**Crystals of space group Fmmm that contain boron: formation energy, lattice parameter b and lattice parameter a**

The following values of formation energy, lattice parameter b and lattice parameter a were calculated for 7 crystals of space group Fmmm that contain boron with PBE, using VASP 6.6.1. The column of mean atomic mass follows from composition alone.

```
crystal	mean atomic mass (u)	formation energy (eV/atom)	b (Å)	a (Å)
FeCoB	42	-0.28	7.03	4.19
FeMoB	54	-0.19	7.49	4.55
Ca2Fe5B4	37	-0.23	9.51	5.13
Sr2Co5B4	47	-0.22	9.76	5.21
Sr3Fe8B6	46	-0.06	9.75	5.25
Nd5Mn14B10	55	-0.23	9.34	5.29
Sr3Mn8B6	45	-0.03	9.78	5.41
```

The lattice parameter b is mostly larger where the formation energy is higher, though not in every case. The tendency does not hold for FeMoB and Ca2Fe5B4. The formation energy of FeMoB is higher, -0.19 eV/atom against -0.23 eV/atom, but its lattice parameter b, 7.49 Å, is smaller than that of Ca2Fe5B4, 9.51 Å. For the 3 crystals that contain strontium, the mean formation energy is -0.10 eV/atom. For the remaining crystals it is -0.23 eV/atom.